### Table of formation energy, maximum zone-centre phonon frequency without LO shift, shear modulus and bulk modulus for crystals of space group Pm

Calculations with PET-OMat-S in UPET gave the formation energy, maximum zone-centre phonon frequency without LO shift, shear modulus and bulk modulus listed here for 17 crystals of space group Pm.

```
crystal       formation energy (eV/atom)  max. phonon at Γ, no LO shift (cm⁻¹)  shear modulus (GPa)  bulk modulus (GPa)
Hf3Ti4TaSi8                       -0.741                                   425                   92               153.2
NiPd3Pt2Si3                       -0.623                                   399                   45               182.1
ZrHfNi2Si4                        -0.584                                   401                   59               140.3
HfTi2WSi4                         -0.582                                   444                   95               164.2
CoPd3Pt2Si3                       -0.565                                   396                   43               166.5
Ti4PdPt3Si8                       -0.503                                   442                   42               130.2
NiPtIr2Ge4                        -0.371                                   263                   67               152.7
Ni2SiGe                           -0.322                                   391                   54               148.4
Al5Co3                            -0.321                                   481                   46               134.2
Ni4PtGe3                          -0.235                                   295                   23               139.3
MnFe4Pd3Pt2                       -0.156                                   236                   72               158.1
AlIn2SbN2                         -0.102                                   772                   22                66.9
Mn3PdIrMo3                        -0.010                                   268                   88               192.5
Co3W3Si2GeSn                       0.007                                   498                   52               184.1
Mn3AuIrMo3                         0.022                                   257                   92               243.4
FeMoPbP                            0.064                                   395                   44                89.5
Si3Ge2PbC2                         0.269                                   851                   36                66.3
```

- Within this table, the shear modulus does not follow the formation energy in any clear way.
- ZrHfNi2Si4 and HfTi2WSi4 show that a similar formation energy need not mean a similar shear modulus. The formation energies are -0.584 eV/atom and -0.582 eV/atom, the shear moduli 59 GPa and 95 GPa.
- The formation energy is highest for Si3Ge2PbC2 (0.269 eV/atom) and lowest for Hf3Ti4TaSi8 (-0.741 eV/atom).
- Averaged over the 3 crystals that contain hafnium, the formation energy is -0.636 eV/atom. For the rest it is -0.203 eV/atom.

Calculations of this kind do not show whether all of these crystals can be made. Some exist only on paper.